Below, the table shows the effective hole mass, effective electron mass, minimum direct gap and maximum zone-centre phonon frequency without LO shift of 11 crystals of space group R3m, as we calculate them with PBEsol in CP2K 2026.2.

| crystal | hole mass (mₑ) | electron mass (mₑ) | minimum direct gap (eV) | max. phonon at Γ, no LO shift (cm⁻¹) |
|---|---|---|---|---|
| KPO3 | 2.9 | 0.63 | 3.2 | 1234.8 |
| KBrO3 | 1.4 | 0.65 | 3.3 | 741.2 |
| BaSrZr2O6 | 1.2 | 0.48 | 3.1 | 813.8 |
| Cs4CdAsP | 1.2 | 0.26 | 0.9 | 326.6 |
| BaSrHf2O6 | 1.1 | 0.44 | 3.6 | 824.2 |
| BaSnPCl | 0.9 | 0.34 | 1.2 | 249.5 |
| Al2CS | 0.5 | 0.31 | 1.7 | 726.6 |
| GaBAsP | 0.2 | 0.30 | 1.1 | 712.5 |
| Ge4SnTe2S3 | 0.2 | 0.16 | 0.3 | 238.3 |
| GaAlAs2 | 0.1 | 0.05 | 0.6 | 354.8 |
| ZnCd4Te5 | 0.1 | 0.05 | 0.5 | 212.7 |

Most crystals follow one pattern here: the higher the maximum zone-centre phonon frequency without LO shift, the larger the minimum direct gap. Compared with BaSnPCl, GaAlAs2 goes against the trend. It has a higher maximum zone-centre phonon frequency without LO shift, 354.8 cm⁻¹ instead of 249.5 cm⁻¹, and still its minimum direct gap of 0.6 eV is smaller than the 1.2 eV of BaSnPCl. At 1234.8 cm⁻¹, the maximum zone-centre phonon frequency without LO shift of KPO3 is the highest maximum zone-centre phonon frequency without LO shift in the table. The lowest maximum zone-centre phonon frequency without LO shift belongs to ZnCd4Te5, with 212.7 cm⁻¹.